Crystals of space group F-43m that contain oxygen: calculated band gap and effective electron mass

The table lists the band gap and effective electron mass of 6 crystals of space group F-43m that contain oxygen, calculated at the mBJ level with VASP 6.6.1. The crystal structures entering these calculations had been optimized with PBEsol. The mean atomic mass listed in the table is derived from the composition rather than from the calculations.

```
crystal,mean atomic mass (u),band gap (eV),electron mass (mₑ)
ZnIn4CdO8,55,3.2,0.314
MgZnIn4O8,48,3.6,0.343
MgZnGa4O8,35,4.9,0.364
MgZnAl4O8,23,6.2,0.425
SnSiO4,35,5.2,0.557
TiNi4SiO8,31,3.4,4.610
```

- Of all entries, TiNi4SiO8 shows the largest effective electron mass, 4.610 mₑ, whereas the effective electron mass of ZnIn4CdO8, 0.314 mₑ, is the smallest.
- In general, the effective electron mass is smaller where the mean atomic mass is higher, although the relation is not strict.
- This tendency is not without exceptions. Although SnSiO4 has the higher mean atomic mass (35 u against 23 u for MgZnAl4O8), its effective electron mass of 0.557 mₑ is larger than that of MgZnAl4O8, 0.425 mₑ.
- Substitution down a single group, as in MgZnAl4O8 0.425 mₑ, MgZnGa4O8 0.364 mₑ, MgZnIn4O8 0.343 mₑ, lowers the effective electron mass at each step.

Whether all of these crystals can actually be made is not determined by calculations of this type, and some exist only in theory.